## Calculated formation energy and minimum direct gap for crystals of three elements

Calculated values of the formation energy and minimum direct gap for 11 crystals of three elements are collected in the table. The calculations used PW91 in SIESTA.

| crystal | formation energy (eV/atom) | minimum direct gap (eV) |
|---|---|---|
| CdPdP4 (Pc) | -0.155 | 0.3 |
| CaMg2Bi2 (P-3m1) | -0.586 | 0.5 |
| Cd4HgS5 (R3m) | -0.629 | 0.7 |
| Pb2SeS (R-3m) | -0.644 | 0.6 |
| BaCu2Se2 (I4/mmm) | -0.914 | 0.5 |
| BaCu2S2 (I4/mmm) | -1.036 | 0.5 |
| Sc3In2N5 (I4/mmm) | -1.247 | 0.4 |
| MgSn2O5 (Cmcm) | -1.814 | 1.5 |
| HfTiO4 (Pc) | -3.392 | 2.9 |
| LaYO3 (R-3c) | -3.529 | 4.2 |
| LaScO3 (cubic perovskite) | -3.584 | 2.8 |

In most cases, a crystal with a higher formation energy has a smaller minimum direct gap. Cd4HgS5 goes against this tendency. Its formation energy is higher than that of Sc3In2N5 (-0.629 eV/atom against -1.247 eV/atom), yet its minimum direct gap, 0.7 eV, is larger than the 0.4 eV of Sc3In2N5.

Looking at the formation energy column, the highest value belongs to CdPdP4 (-0.155 eV/atom) and the lowest to LaScO3 (-3.584 eV/atom). For the 4 crystals that contain oxygen, the formation energy averages -3.080 eV/atom. The other crystals average -0.744 eV/atom.